The table below lists the formation energy and mean nearest-neighbour distance of 13 crystals that contain oxygen, calculated with SevenNet-0 in SevenNet 0.13.0.

```
crystal	formation energy (eV/atom)	mean nearest-neighbour distance (Å)
LaY3Te4O4 (C2)	-2.397	2.533
CuAgO (half-Heusler)	0.165	2.374
SrZnO2 (Cmcm)	-2.112	2.150
Sr2HfRuO6 (I4/m)	-2.600	2.144
Sr3HfTi2O9 (Cmmm)	-3.245	2.129
LaTiNO2 (Pmma)	-2.717	2.089
LaY2AlO6 (R3)	-3.279	2.081
Sc3GaO6 (R-3)	-3.131	2.033
NaLiTaNbO6 (R3)	-2.583	1.986
MgZnGeSnO6 (R3)	-1.852	1.975
KScTi2O6 (Pmm2)	-3.000	1.964
TaAlO4 (I4_1md)	-2.929	1.921
GeSnO4 (P2)	-1.497	1.812
```

The mean nearest-neighbour distance ranges from 1.812 Å for GeSnO4 to 2.533 Å for LaY3Te4O4. Across these crystals, knowing the mean nearest-neighbour distance says little about the formation energy.